# Crystals that contain selenium, calculated volume per atom, band gap and effective hole mass

For 9 crystals that contain selenium, the volume per atom, band gap and effective hole mass below were calculated with r2SCAN+D3(BJ) using VASP 6.6.1.

```
crystal,structure,volume per atom (Å³),band gap (eV),hole mass (mₑ)
MgCd5Se3S3,P3m1,26.26,1.417,0.39
WMo2Te3Se3,Cm,22.81,0.881,1.21
ZnCd5Se3S3,P3m1,25.72,1.192,0.33
Ga4TeSe3,Cm,26.03,1.131,0.30
WMo2Se3S3,Cm,19.29,1.059,0.79
SnSeS,P6_3mc,24.53,1.068,0.76
Mo4Se3S5,Cm,18.86,0.922,0.81
MoSe2,P6_3/mmc,20.46,0.965,0.90
W2Se3S,C2/m,19.90,1.051,0.79
```

Of these crystals, MgCd5Se3S3 has the largest band gap, at 1.417 eV, and WMo2Te3Se3 the smallest band gap, at 0.881 eV. The band gap mostly falls as the effective hole mass rises, being smaller in crystals whose effective hole mass is larger. MgCd5Se3S3 and Ga4TeSe3 run against the tendency. MgCd5Se3S3 has the larger effective hole mass, 0.39 mₑ against 0.30 mₑ, yet the larger band gap, 1.417 eV against 1.131 eV. Averaged over the 4 crystals that contain molybdenum, the band gap is 0.957 eV. Over the others it is 1.172 eV.